# Films that contain gallium: ionisation energy, band gap and electron affinity

Listed here are 13 films that contain gallium together with their ionisation energy, band gap and electron affinity, each obtained from a PBE+D3(BJ) calculation in VASP 6.6.1. The calculations start from structures that had been relaxed beforehand with PBE.

```
crystal,crystal structure,film,ionisation energy (eV),band gap (eV),electron affinity (eV)
Ca4LiGaAs4(010),Cm,6.4 Å,3.57,0.37,3.20
GaSb(110),zinc blende,13.2 Å,4.48,0.39,4.09
GaAs(110),zinc blende,14.2 Å,4.89,0.73,4.17
AlGa2Sb2As(010),Imm2,8.6 Å,4.66,0.75,3.91
AlGa2As3(11-20),P3m1,10.2 Å,5.05,0.83,4.22
GaAlAs2(11-20),R3m,10.2 Å,5.13,0.83,4.29
GaInAs2(11-20),R3m,8.4 Å,4.94,0.92,4.02
AlGa2P3(010),Imm2,11.7 Å,5.50,1.18,4.32
Al3Ga2As3P2(100),Imm2,8.0 Å,5.35,1.23,4.12
GaN(10-10),wurtzite,8.4 Å,5.66,1.48,4.18
AgGaS2(110),I-42d,8.2 Å,5.96,1.60,4.36
NaGaSe2(101),I4/mcm,9.9 Å,5.37,1.90,3.46
Cs2GaAgCl6(11-20),P-3m1,14.8 Å,5.63,2.29,3.34
```

Cs2GaAgCl6(11-20) shows the largest band gap in the table (2.29 eV), while the smallest belongs to Ca4LiGaAs4(010) (0.37 eV). In general, the band gap tends to be larger where the ionisation energy is higher, though not in every case. Not every pair follows the pattern. For GaN(10-10) and NaGaSe2(101), the ionisation energies are 5.66 eV and 5.37 eV, so GaN(10-10) has the higher ionisation energy, yet the band gaps are 1.48 eV and 1.90 eV, and the band gap of GaN(10-10) is the smaller one. The 7 crystals that contain arsenic have a mean band gap of 0.81 eV, and the others one of 1.47 eV. With ionisation energies of 5.66 eV and 5.63 eV, GaN(10-10) and Cs2GaAgCl6(11-20) are almost alike in this respect, yet their band gaps of 1.48 eV and 2.29 eV are clearly apart.